For 7 crystals that contain zirconium we tabulate the effective electron masses. These are computed results, obtained with vdW-DF-C09 using SIESTA. Structural relaxation was carried out earlier with r2SCAN and not repeated for these calculations. Bear in mind that the mean atomic mass is a property of the formula alone and not an output of the calculations.

| crystal | structure | mean atomic mass (u) | electron mass (mₑ) |
|---|---|---|---|
| SrZrAl2O6 | R32 | 32.88 | 1.4 |
| ZrHf3O8 | P-4m2 | 62.89 | 1.0 |
| ZrTiPb2O6 | R3m | 64.95 | 1.2 |
| ZrHfPb2O6 | Amm2 | 78.01 | 0.3 |
| ZrAl2PbO6 | R32 | 44.84 | 1.3 |
| CaZrAl2O6 | R32 | 28.13 | 1.4 |
| BaZrAl2O6 | R32 | 37.85 | 1.4 |

The mean atomic mass and the effective electron mass tend to move in opposite directions: a higher mean atomic mass mostly goes with a smaller effective electron mass. Compare ZrTiPb2O6 with ZrHf3O8. The mean atomic mass is 64.95 u for ZrTiPb2O6 and 62.89 u for ZrHf3O8, so ZrTiPb2O6 has the higher mean atomic mass, but its effective electron mass is larger: 1.2 mₑ against 1.0 mₑ. Of the crystals in the table, 4 contain aluminium. Their effective electron mass averages 1.4 mₑ, against 0.8 mₑ for the others.